This table contains 6 crystals of the CdI2 type that contain selenium together with their lattice parameter c, volume per atom and Poisson's ratio. None of the values were taken from elsewhere, since I calculated all of them with LDA in SIESTA.

```
crystal  c (Å)  volume per atom (Å³)  Poisson's ratio
RuSe2     5.25                  18.7             0.39
GeSe2     5.73                  21.8             0.32
TiSe2     5.83                  20.3             0.23
SiSe2     5.94                  20.7             0.22
ZrSe2     5.95                  23.7             0.22
HfSe2     5.96                  23.3             0.20
```

When I compared the lattice parameter c with the Poisson's ratio, a larger lattice parameter c was most of the time linked to a lower Poisson's ratio. The lattice parameter c increases steadily through the series TiSe2 5.83 Å, ZrSe2 5.95 Å, HfSe2 5.96 Å, in which one element is swapped for the next heavier one in the same group. The lattice parameter c ranges from 5.25 Å for RuSe2 to 5.96 Å for HfSe2.

I should mention that volumes from LDA are usually slightly smaller than measured, which makes the densities slightly too high.